**Table of volume per atom and band gap for crystals of space group P-4m2**

The table below lists the volume per atom and band gap of 15 crystals of space group P-4m2, calculated with AM05 in VASP. No calculation is needed for the mean atomic mass, which is fixed by the formula of each crystal.

\begin{tabular}{lrrr}
\hline
crystal & mean atomic mass (u) & volume per atom (Å³) & band gap (eV) \\
\hline
AlBN2 & 16.5 & 8.05 & 2.93 \\
GaAlN2 & 31.2 & 10.90 & 2.88 \\
HfTi3O8 & 37.5 & 10.00 & 2.34 \\
NbGaO4 & 37.8 & 10.19 & 2.33 \\
NbAlO4 & 30.6 & 9.75 & 2.22 \\
HfSn3O8 & 55.2 & 11.32 & 1.40 \\
Ga3BP2N2 & 38.7 & 13.32 & 0.26 \\
KYCdN2 & 53.7 & 22.16 & 0.25 \\
V2Fe2BiAs & 82.9 & 15.02 & 0.20 \\
HfV3O8 & 38.3 & 9.63 & 0.00 \\
HfMoC2 & 74.6 & 13.81 & 0.00 \\
CaHfNi2C2 & 60.0 & 14.01 & 0.00 \\
SiGe2Pb & 95.1 & 26.24 & 0.00 \\
NbV5Sn2 & 73.1 & 15.40 & 0.00 \\
Fe2Co3Pt3 & 109.2 & 12.50 & 0.00 \\
\hline
\end{tabular}

The largest volume per atom in the table is found for SiGe2Pb (26.24 Å³), and the smallest volume per atom for AlBN2 (8.05 Å³). A larger volume per atom mostly goes together with a higher mean atomic mass in this table.

An exception is found for KYCdN2 and Fe2Co3Pt3: KYCdN2 has the larger volume per atom of the two (22.16 Å³ against 12.50 Å³), yet its mean atomic mass is lower (53.7 u against 109.2 u). When only the 5 crystals that contain oxygen are considered, the mean volume per atom is 10.18 Å³. The rest average 15.14 Å³.